**Crystals that contain boron, calculated shear modulus, bulk modulus and maximum zone-centre phonon frequency without LO shift**

Below are shear modulus, bulk modulus and maximum zone-centre phonon frequency without LO shift for 13 crystals that contain boron. These are calculated values, obtained with PET-OMAD-S in UPET 0.3.1.

| crystal | structure | shear modulus (GPa) | bulk modulus (GPa) | max. phonon at Γ, no LO shift (cm⁻¹) |
|---|---|---|---|---|
| Sc3B2N5 | C2/m | 65.93 | 146.01 | 937.2 |
| Al6GaBAs8 | P-42m | 42.44 | 72.21 | 535.6 |
| B5As2P2N | R3m | 85.66 | 163.18 | 974.6 |
| Al2GaInBAs5 | R3m | 35.29 | 69.36 | 614.0 |
| GaIn4BSb6 | Cm | 21.03 | 47.93 | 476.7 |
| InBP2 | P3m1 | 45.04 | 89.15 | 692.2 |
| B3P2N | Imm2 | 166.87 | 201.93 | 976.0 |
| Al3Ga2BN6 | P3m1 | 73.58 | 203.69 | 1118.9 |
| CrB | I4_1/amd | 202.09 | 276.66 | 831.4 |
| InBAsP | Pmm2 | 39.99 | 89.29 | 631.5 |
| VAlB | Cmcm | 158.78 | 181.33 | 848.3 |
| B2PN | R3m | 174.07 | 219.98 | 995.4 |
| ScBN2 | Pna2_1 | 69.90 | 200.49 | 938.3 |

CrB has the highest shear modulus in the table, at 202.09 GPa. GaIn4BSb6 has the lowest, at 21.03 GPa. Crystals with a higher bulk modulus mostly have a higher shear modulus as well. Compare Al3Ga2BN6 with VAlB. The bulk modulus is 203.69 GPa for Al3Ga2BN6 and 181.33 GPa for VAlB. The shear modulus is 73.58 GPa for Al3Ga2BN6 and 158.78 GPa for VAlB, so Al3Ga2BN6 has the lower shear modulus despite its higher bulk modulus. Averaged over the 4 crystals that contain indium, the shear modulus is 35.34 GPa. Over the remaining crystals it is 115.48 GPa. Compare B3P2N (bulk modulus 201.93 GPa, shear modulus 166.87 GPa) with ScBN2 (bulk modulus 200.49 GPa, shear modulus 69.90 GPa). The bulk moduli are close, the shear moduli clearly differ.